### Computed effective electron mass, density, volume per atom and effective hole mass for a set of crystals that contain bromine

Using PBE calculations run in VASP, the effective electron mass, density, volume per atom and effective hole mass were determined for 8 crystals that contain bromine. The results are shown below.

| crystal | electron mass (mₑ) | density (g/cm³) | volume per atom (Å³) | hole mass (mₑ) |
|---|---|---|---|---|
| RbSnBr3 (cubic perovskite) | 0.1 | 3.7 | 40.4 | 0.066 |
| AgBr (zinc blende) | 0.2 | 5.0 | 31.4 | 0.581 |
| LaTeBr (Pnma) | 0.6 | 6.2 | 30.8 | 0.505 |
| Pb2Br2O (Cmmm) | 0.2 | 7.2 | 27.3 | 0.616 |
| ScAlBr2Cl4 (P-1) | 1.2 | 3.1 | 25.0 | 1.131 |
| CuBr (zinc blende) | 0.1 | 5.1 | 23.5 | 0.445 |
| Cu6Br5Cl (P31m) | 0.2 | 4.9 | 22.9 | 0.556 |
| SrHBr (P4/nmm) | 0.6 | 4.2 | 22.3 | 0.766 |

Sorting the crystals by effective hole mass reveals a general tendency for the effective electron mass to be larger where the effective hole mass is larger. The trend does not hold for every pair. For Pb2Br2O the effective hole mass is 0.616 mₑ, larger than the 0.505 mₑ of LaTeBr, but the effective electron mass of Pb2Br2O is 0.2 mₑ, which is smaller than the 0.6 mₑ found for LaTeBr. The two ends of the range in effective hole mass are marked by ScAlBr2Cl4, with 1.131 mₑ, and by RbSnBr3, with 0.066 mₑ.

PBE usually gives volumes slightly larger than measured ones, and hence densities that are slightly too low.